### Calculated Debye temperature, longitudinal speed of sound and mean nearest-neighbour distance for crystals that contain mercury

Calculated with PBEsol in VASP: Debye temperature, longitudinal speed of sound and mean nearest-neighbour distance for 9 crystals that contain mercury.

```
crystal	structure	elastic Debye temperature (K)	longitudinal speed of sound (km/s)	mean nearest-neighbour distance (Å)
Hg4Te3Se	P-43m	136.8	2.80	2.741
Cd3HgTe3S	Pm	155.5	3.16	2.671
HgSe	rock salt	175.3	3.18	2.841
ZnHg3Se4	P-43m	166.3	3.20	2.535
CdHgS2	P3m1	186.5	3.65	2.534
HgCN2	R-3m	179.7	3.82	1.532
ZnCd2HgS4	Amm2	221.8	4.07	2.430
Zn3HgSe2S2	Pmm2	249.3	4.19	2.392
Zn3CdHgS5	R3m	253.3	4.39	2.372
```

A higher longitudinal speed of sound generally goes with a smaller mean nearest-neighbour distance here, though not in every case. Compare Zn3HgSe2S2 and HgCN2. Zn3HgSe2S2 has a higher longitudinal speed of sound (4.19 km/s vs 3.82 km/s), but its mean nearest-neighbour distance is larger: 2.392 Å vs 1.532 Å. The mean nearest-neighbour distance of HgSe, 2.841 Å, is the largest in the table. That of HgCN2, 1.532 Å, is the smallest.